The table below lists the change in volume per atom, maximum gap near the Fermi level and distance to the site's neighbours of 8 point defects in crystals that contain oxygen, all calculated with SCAN in VASP 6.6.1.

| crystal | crystal structure | defect | change in volume (%) | max. gap near the Fermi level (eV) | mean distance to neighbours (Å) |
|---|---|---|---|---|---|
| KLaTi2O6 | P4/mmm | 8.33% N | 1.3 | 0.71 | 1.971 |
| TiO2 | I4_1/amd | Hf-doped, −1% biaxial strain in the (001) plane, cell of 30 atoms | 1.7 | 2.78 | 2.031 |
| BaSnO3 | cubic perovskite | 16.7% S | 12.5 | 0.75 | 2.455 |
| WO3 | P4/nmm | 25% Ti | −0.1 | 1.62 | 1.912 |
| MgCO3 | R-3c | N-doped, cell of 30 atoms | 1.0 | 3.04 | 1.309 |
| Ba3Hf2SnO9 | P4/mmm | 11.1% N | 1.4 | 2.23 | 2.132 |
| In2CdO4 | spinel | Ga-doped, cell of 28 atoms | −1.7 | 1.25 | 1.941 |
| Al4CO4 | Cmc2_1 | 12.5% S | 5.3 | 2.25 | 2.187 |

The maximum gap near the Fermi level ranges from 0.71 eV for KLaTi2O6 with 8.33% N up to 3.04 eV for N-doped MgCO3. The table shows no clear relationship between the distance to the site's neighbours and the maximum gap near the Fermi level.